This table holds the formation energies of 11 crystals of space group C2/m. The numbers come from PBEsol calculations run in CP2K. Note the difference: the mean atomic mass is not computed. It is fixed by the formula.

<table>
<tr><th>crystal</th><th>mean atomic mass (u)</th><th>formation energy (eV/atom)</th></tr>
<tr><td>LuScO3</td><td>53.58</td><td>-3.560</td></tr>
<tr><td>HfNb3O8</td><td>48.77</td><td>-2.789</td></tr>
<tr><td>LuGaO3</td><td>58.54</td><td>-2.653</td></tr>
<tr><td>MgSnO3</td><td>38.20</td><td>-1.917</td></tr>
<tr><td>TiRuSb2O6</td><td>48.85</td><td>-1.326</td></tr>
<tr><td>Hf2WSnS8</td><td>76.33</td><td>-1.059</td></tr>
<tr><td>Zr2WSnS8</td><td>61.79</td><td>-1.050</td></tr>
<tr><td>Ti2WSnS8</td><td>54.56</td><td>-0.959</td></tr>
<tr><td>W3Mo5</td><td>128.91</td><td>-0.004</td></tr>
<tr><td>SiGe3</td><td>61.49</td><td>0.033</td></tr>
<tr><td>GeSn</td><td>95.67</td><td>0.072</td></tr>
</table>

The formation energy is highest for GeSn (0.072 eV/atom) and lowest for LuScO3 (-3.560 eV/atom). Crystals with a higher formation energy tend to have a higher mean atomic mass as well. The trend is not strict. For MgSnO3 the formation energy is -1.917 eV/atom, for LuScO3 it is -3.560 eV/atom. So MgSnO3 has the higher formation energy. But the mean atomic mass of MgSnO3 (38.20 u) is lower than that of LuScO3 (53.58 u).

Keep in mind that some of these crystals exist only on paper. Calculations like these cannot tell whether all of them can be made.